Calculated net spin moment per atom and lattice parameter a of crystals of the CsCl type

For 13 crystals of the CsCl type, the table lists net spin moment per atom and lattice parameter a. These are calculated values, obtained with SCAN in VASP. The mean atomic mass isn't a calculated result, of course: it follows directly from the formula.

```
crystal	net moment per atom (μB)	a (Å)	mean atomic mass (u)
TiCo	0.4	2.98	53.4
CoSi	0.5	2.75	43.5
CoGe	0.5	2.89	65.8
HfCo	0.5	3.15	118.7
CoW	1.1	2.98	121.4
CoMo	1.2	2.99	77.4
CoPt	1.2	3.00	127.0
MnRh	2.1	3.01	78.9
MnCo	2.1	2.84	56.9
FeRh	2.2	2.97	79.4
MnPd	2.3	3.10	80.7
FeCo	2.4	2.82	57.4
MnNi	2.4	2.91	56.8
```

There is no obvious link between the lattice parameter a and the net spin moment per atom here.